The following table gives the volume per atom and density of 18 crystals of space group P-6m2 that contain scandium, as calculated with PBE in VASP. Values of the mean atomic mass were taken from the chemical formula and did not come from the calculations.

| crystal | volume per atom (Å³) | density (g/cm³) | mean atomic mass (u) |
|---|---|---|---|
| Sc2BeTe4 | 33.0 | 4.38 | 87.0 |
| ScAl3F | 29.7 | 1.62 | 29.0 |
| Sc3Te2 | 25.5 | 5.08 | 78.0 |
| ScSbSe3 | 25.2 | 5.33 | 80.7 |
| Sc2As3Se3 | 25.1 | 4.56 | 68.9 |
| Sc | 24.6 | 3.03 | 45.0 |
| ScGa3Te | 24.3 | 5.21 | 76.3 |
| LiSc3 | 23.7 | 2.48 | 35.5 |
| Sc2BP3 | 23.3 | 2.30 | 32.3 |
| Sc2GaBiO2 | 23.1 | 4.81 | 66.8 |
| ScTa3F | 20.7 | 9.73 | 121.4 |
| ScTiSe | 19.5 | 4.88 | 57.3 |
| ScPt3S | 18.6 | 11.80 | 132.5 |
| Sc2GaP3 | 17.7 | 3.94 | 42.1 |
| Lu2ScN3 | 15.8 | 7.67 | 72.8 |
| Sc2AlN2 | 15.4 | 3.13 | 29.0 |
| ScAl3N3 | 14.7 | 2.72 | 24.0 |
| Sc2NF3 | 10.8 | 4.11 | 26.8 |

The density was highest for ScPt3S, at 11.80 g/cm³, and lowest for ScAl3F, at 1.62 g/cm³. The mean atomic mass and the density tended to rise together: where the mean atomic mass was higher, the density was usually higher as well. An exception to this tendency was Sc2BeTe4: its mean atomic mass was higher than that of Lu2ScN3 (87.0 u against 72.8 u), yet its density was lower (4.38 g/cm³ against 7.67 g/cm³). Because the volume per atom of Sc2BeTe4 (33.0 Å³) exceeded that of Lu2ScN3 (15.8 Å³), Sc2BeTe4 had the lower density in spite of its heavier atoms. A further exception was LiSc3, which had a higher mean atomic mass than Sc2NF3 (35.5 u against 26.8 u), yet its density of 2.48 g/cm³ was lower than that of Sc2NF3, at 4.11 g/cm³. LiSc3 was less dense than Sc2NF3 even though its atoms were heavier. The explanation was the volume per atom, which was 23.7 Å³ for LiSc3 compared with 10.8 Å³ for Sc2NF3. Separating the 3 crystals that contain aluminium from the others gave a mean density of 2.49 g/cm³ for the former and 5.29 g/cm³ for the latter.